Below are the calculated band gap, formation energy and minimum optical phonon frequency of 10 crystals that contain nitrogen. The calculations used PBE as implemented in Quantum ESPRESSO. The mean atomic mass is not a result of the calculations, but follows directly from the chemical formula.

| crystal | structure | band gap (eV) | formation energy (eV/atom) | mean atomic mass (u) | min. optical phonon at Γ (cm⁻¹) |
|---|---|---|---|---|---|
| BeSiN2 | I-42d | 3.57 | −1.22 | 16.3 | 436 |
| Sc4AlN5 | C2/m | 0.27 | −1.73 | 27.7 | 190 |
| Ti3NbN4 | Pm-3m | 0.00 | −1.55 | 36.6 | 190 |
| AlSbPN | R3m | 0.00 | −0.02 | 48.4 | 114 |
| NbN | I4_1md | 0.32 | −1.14 | 53.5 | 215 |
| Nb2MoCN2 | P-6m2 | 0.00 | −0.65 | 53.6 | 155 |
| TiHgN2 | P3m1 | 1.07 | −0.22 | 69.1 | 52 |
| WMoN2 | P-3m1 | 0.00 | −0.31 | 77.0 | 134 |
| GaInSbN | Pmm2 | 0.00 | 0.12 | 80.1 | 70 |
| Hf2CN | P-3m1 | 0.00 | −1.22 | 95.7 | 131 |

As a rule, though not without exceptions, the formation energy is lower for crystals whose minimum optical phonon frequency is higher. The tendency does not hold for BeSiN2 and Sc4AlN5. Although the minimum optical phonon frequency of BeSiN2 is higher (436 cm⁻¹ compared with 190 cm⁻¹), its formation energy of −1.22 eV/atom is higher than the −1.73 eV/atom of Sc4AlN5. The comparison of Nb2MoCN2 with Hf2CN also runs against the tendency. The minimum optical phonon frequency of Nb2MoCN2 is higher (155 cm⁻¹ versus 131 cm⁻¹), but its formation energy is higher (−0.65 eV/atom versus −1.22 eV/atom). The highest minimum optical phonon frequency in the table belongs to BeSiN2 (436 cm⁻¹), the lowest to TiHgN2 (52 cm⁻¹).